Crystals of space group R3m that contain phosphorus: elastic constant C44 and Young's modulus

Below are 16 crystals of space group R3m that contain phosphorus. The columns give their elastic constant C44 and Young's modulus. These values come from PET-OMat-S+D3(BJ) calculations in UPET.

```
crystal,C44 (GPa),Young's modulus (GPa)
Cd2PI,2.0,21
Mg2PI,4.2,25
Mg2PBr,7.8,29
Mg2PCl,11.6,34
Zn2PBr,5.2,37
BiPTe2Se,26.0,58
In4AsP2N,24.0,74
AlGa2In2P5,33.9,100
Al4As3P,35.8,104
InBSbP,33.7,106
InBAsP,40.9,110
Al5As2P3,38.3,111
Al4GaP5,42.7,122
Ti2InNi2P,74.2,171
Ti2GaNi2P,80.7,210
Ti2AlNi2P,87.6,216
```

The highest Young's modulus belongs to Ti2AlNi2P, with 216 GPa. The lowest belongs to Cd2PI, with 21 GPa. Crystals with a higher Young's modulus mostly have a higher elastic constant C44 as well. This is a tendency, not a strict rule.

Zn2PBr and Mg2PBr go against this tendency. Zn2PBr has the higher Young's modulus, 37 GPa against 29 GPa. Yet its elastic constant C44 is lower, 5.2 GPa against 7.8 GPa. Only one element differs along Ti2AlNi2P 216 GPa, Ti2GaNi2P 210 GPa, Ti2InNi2P 171 GPa. It moves down the periodic table within its group. The Young's modulus goes down each time. The 3 crystals that contain titanium have a mean Young's modulus of 199 GPa. The remaining crystals average 72 GPa.